Reading a table of crystals that contain selenium: effective electron mass and band gap

We begin with a table of 6 crystals that contain selenium, giving the effective electron mass and band gap of each as calculated with HLE16 in the program VASP 6.6.1. It should be borne in mind that the atomic positions and cell shapes come from a prior relaxation with PBEsol.

| crystal | structure | electron mass (mₑ) | band gap (eV) |
|---|---|---|---|
| Ge4Te2SeS | Cm | 0.2 | 0.63 |
| Li2HgSiTeSe3 | Cc | 0.2 | 1.56 |
| Ge8TeSe2S5 | Cm | 0.4 | 0.69 |
| Ag2SeC2SN2 | Pm | 0.9 | 3.92 |
| Au2SeC2SN2 | Pm | 1.2 | 2.46 |
| Cu2SeC2SN2 | Pm | 2.0 | 2.96 |

The largest band gap in the table belongs to Ag2SeC2SN2, at 3.92 eV, and the smallest to Ge4Te2SeS, at 0.63 eV. Crystals with a larger effective electron mass tend, on the whole, to have a larger band gap as well. Compare Ge8TeSe2S5 with Li2HgSiTeSe3. The effective electron mass of Ge8TeSe2S5 is larger (0.4 mₑ against 0.2 mₑ), while its band gap is smaller (0.69 eV against 1.56 eV). Going down the group, the band gap does not change monotonically: Cu2SeC2SN2 2.96 eV, Ag2SeC2SN2 3.92 eV, Au2SeC2SN2 2.46 eV. Of the crystals listed, 3 contain tellurium. Their mean band gap is 0.96 eV, against 3.11 eV for the others.